Crystals that contain arsenic: densities of states near the Fermi level

This table collects 8 crystals that contain arsenic together with their densities of states near the Fermi level. The values come from calculations with r2SCAN, run in VASP. The crystal structures themselves come from an earlier relaxation with PBE, a separate method. One column is different from the rest: the mean atomic mass follows from the formula and is not a calculated result.

<table>
<tr><th>crystal</th><th>structure</th><th>mean atomic mass (u)</th><th>DOS within 0.2 eV of the Fermi level (states/eV per atom)</th></tr>
<tr><td>AlBSbAs</td><td>Pmm2</td><td>59</td><td>0.040</td></tr>
<tr><td>MgGa2As2</td><td>R-3m</td><td>63</td><td>0.075</td></tr>
<tr><td>In3AsN2</td><td>P3m1</td><td>75</td><td>0.152</td></tr>
<tr><td>AgAs2</td><td>I4/mcm</td><td>86</td><td>0.357</td></tr>
<tr><td>Cs2ZrAsP</td><td>Immm</td><td>93</td><td>1.130</td></tr>
<tr><td>Ga2AsN</td><td>P3m1</td><td>57</td><td>0.118</td></tr>
<tr><td>Mo6SiAs</td><td>Pm-3</td><td>85</td><td>0.473</td></tr>
<tr><td>Ni4BiAs3</td><td>Pmm2</td><td>84</td><td>0.576</td></tr>
</table>

Crystals with a higher density of states near the Fermi level mostly have a higher mean atomic mass as well. Here is one case that does not fit: the density of states near the Fermi level is 0.576 states/eV per atom for Ni4BiAs3 and 0.357 states/eV per atom for AgAs2, while the mean atomic mass is 84 u for Ni4BiAs3 and 86 u for AgAs2, so Ni4BiAs3 has the lower mean atomic mass of the two. Of all the crystals in the table, Cs2ZrAsP has the highest density of states near the Fermi level, 1.130 states/eV per atom, and AlBSbAs has the lowest, 0.040 states/eV per atom.